Listed below are the densities of states near the Fermi level of 13 crystals of three elements, as calculated with optB88-vdW in SIESTA. The column with the mean atomic mass needs no calculation, since the formula alone determines it.

```json
[
  {"crystal": "Si4GeC3", "structure": "P3m1", "mean atomic mass (u)": 28, "DOS within 0.2 eV of the Fermi level (states/eV per atom)": 0.21},
  {"crystal": "AuO2F6", "structure": "P-1", "mean atomic mass (u)": 38, "DOS within 0.2 eV of the Fermi level (states/eV per atom)": 0.91},
  {"crystal": "ZrTi2N3", "structure": "Immm", "mean atomic mass (u)": 38, "DOS within 0.2 eV of the Fermi level (states/eV per atom)": 0.43},
  {"crystal": "VMoN2", "structure": "R-3m", "mean atomic mass (u)": 44, "DOS within 0.2 eV of the Fermi level (states/eV per atom)": 0.90},
  {"crystal": "CaIrO3", "structure": "Cmcm", "mean atomic mass (u)": 56, "DOS within 0.2 eV of the Fermi level (states/eV per atom)": 0.63},
  {"crystal": "NiSBr", "structure": "Pmmn", "mean atomic mass (u)": 57, "DOS within 0.2 eV of the Fermi level (states/eV per atom)": 0.60},
  {"crystal": "Zr3TaC4", "structure": "Cmmm", "mean atomic mass (u)": 63, "DOS within 0.2 eV of the Fermi level (states/eV per atom)": 0.22},
  {"crystal": "GeSn4C3", "structure": "P3m1", "mean atomic mass (u)": 73, "DOS within 0.2 eV of the Fermi level (states/eV per atom)": 0.21},
  {"crystal": "NbSbF", "structure": "R3m", "mean atomic mass (u)": 78, "DOS within 0.2 eV of the Fermi level (states/eV per atom)": 0.46},
  {"crystal": "HfTiN", "structure": "Cmmm", "mean atomic mass (u)": 80, "DOS within 0.2 eV of the Fermi level (states/eV per atom)": 0.48},
  {"crystal": "TiIrSi", "structure": "P-62m", "mean atomic mass (u)": 89, "DOS within 0.2 eV of the Fermi level (states/eV per atom)": 0.74},
  {"crystal": "Rh3Pb2S2", "structure": "R-3m", "mean atomic mass (u)": 112, "DOS within 0.2 eV of the Fermi level (states/eV per atom)": 0.52},
  {"crystal": "TaIr2W", "structure": "P4/mmm", "mean atomic mass (u)": 187, "DOS within 0.2 eV of the Fermi level (states/eV per atom)": 0.65}
]
```

Among the entries, 3 crystals contain carbon. Their density of states near the Fermi level averages 0.21 states/eV per atom, and that of the other crystals 0.63 states/eV per atom. In this table, the mean atomic mass and the density of states near the Fermi level show no clear relation.